Table of gap between filled and empty levels and maximum atomic spin moment: hydrogen interstitials in crystals that contain sulfur

Calculated with PBEsol in GPAW, the gap between filled and empty levels and maximum atomic spin moment of 7 hydrogen interstitials in crystals that contain sulfur are listed here.

| crystal | crystal structure | defect | gap between filled and empty levels (eV) | max. spin moment of an atom (μB) |
|---|---|---|---|---|
| Na3AuS2 | R-3c | H interstitial, cell of 25 atoms | 0.41 | 0.193 |
| TaCu3S4 | P-43m | H interstitial, cell of 33 atoms | 0.23 | 0.312 |
| MnS | R-3m | H interstitial, cell of 29 atoms | 0.22 | 3.927 |
| Li3SbS3 | R-3 | H interstitial, cell of 29 atoms | 0.13 | 0.263 |
| Al2PbS4 | Cccm | H interstitial, cell of 29 atoms | 0.13 | 0.109 |
| LiHS | Ama2 | H interstitial, cell of 49 atoms | 0.00 | 0.321 |
| ZnS | Imm2 | H interstitial, +0.75% biaxial strain in the (110) plane, cell of 33 atoms | 0.00 | 0.187 |

Of all entries, the H interstitial in MnS has the largest maximum atomic spin moment (3.927 μB) and the H interstitial in Al2PbS4 the smallest (0.109 μB). Gap between filled and empty levels and maximum atomic spin moment show no clear relation in this table.